# Computed density and volume per atom of crystals of space group P6/mmm that contain boron

For 9 crystals of space group P6/mmm that contain boron we calculated the density and volume per atom with PBE in VASP 6.6.1, and the results are gathered in the table below. While the other values are calculated, the mean atomic mass is read off from the composition given by the formula.

\begin{tabular}{lrrr}
\hline
crystal & mean atomic mass (u) & density (g/cm³) & volume per atom (Å³) \\
\hline
LuRu3B2 & 83.3 & 10.6 & 13.06 \\
Ba2BCl & 80.2 & 3.6 & 37.17 \\
Al3WB2 & 47.7 & 6.7 & 11.76 \\
Sc2BP3 & 32.3 & 3.3 & 16.43 \\
PtB10 & 27.6 & 4.3 & 10.59 \\
TiB4 & 18.2 & 3.8 & 8.06 \\
AlSi2B4 & 18.1 & 1.9 & 16.08 \\
NaB2 & 14.9 & 2.2 & 11.48 \\
BeB & 9.9 & 1.9 & 8.44 \\
\hline
\end{tabular}

There is a general tendency for the density to be higher in crystals whose mean atomic mass is higher, with some exceptions. Ba2BCl and PtB10 break the pattern: Ba2BCl has the higher mean atomic mass of the two (80.2 u versus 27.6 u), and still its density (3.6 g/cm³) is lower than that of PtB10 (4.3 g/cm³).

Ba2BCl ends up less dense than PtB10 even though its atoms are heavier. The explanation lies in the volume per atom, 37.17 Å³ for Ba2BCl against 10.59 Å³ for PtB10, because density is the mean atomic mass divided by that volume. A further exception is found in Sc2BP3 and TiB4, where Sc2BP3 has the higher mean atomic mass of the two (32.3 u versus 18.2 u) while its density (3.3 g/cm³) is lower than that of TiB4 (3.8 g/cm³). Density is the mean atomic mass divided by the volume per atom, so the lower density of Sc2BP3 compared with TiB4, despite its heavier atoms, comes down to space: 16.43 Å³ per atom for Sc2BP3 against 8.06 Å³ for TiB4.